Calculated values of mean nearest-neighbour distance, net spin moment per atom and band gap are given below for 6 films with (11-20) faces. All were obtained with PBEsol in VASP.

| crystal | crystal structure | film | mean nearest-neighbour distance (Å) | net moment per atom (μB) | band gap (eV) |
|---|---|---|---|---|---|
| NiPd(11-20) | R-3m | 8.0 Å | 2.486 | 0.6 | 0.00 |
| CoAg(11-20) | – | 8 Å, Ag at the surface | 2.434 | 0.8 | 0.00 |
| FeNi(11-20) | R-3m | 4.9 Å | 2.394 | 1.7 | 0.00 |
| RbGdS2(11-20) | R-3m | 6.1 Å | 2.810 | 1.8 | 1.16 |
| MnTe(11-20) | wurtzite | 4.4 Å | 2.659 | 2.5 | 0.34 |
| Dy(11-20) | hcp | 3.5 Å | 3.565 | 5.0 | 0.00 |

The mean nearest-neighbour distance is largest for Dy(11-20), with 3.565 Å, and smallest for FeNi(11-20), with 2.394 Å. Crystals with a larger net spin moment per atom tend to have a larger mean nearest-neighbour distance as well, though not without exceptions. One departure from this is found for FeNi(11-20) compared with NiPd(11-20). The net spin moment per atom is larger for FeNi(11-20) (1.7 μB against 0.6 μB), but the mean nearest-neighbour distance is smaller (2.394 Å against 2.486 Å).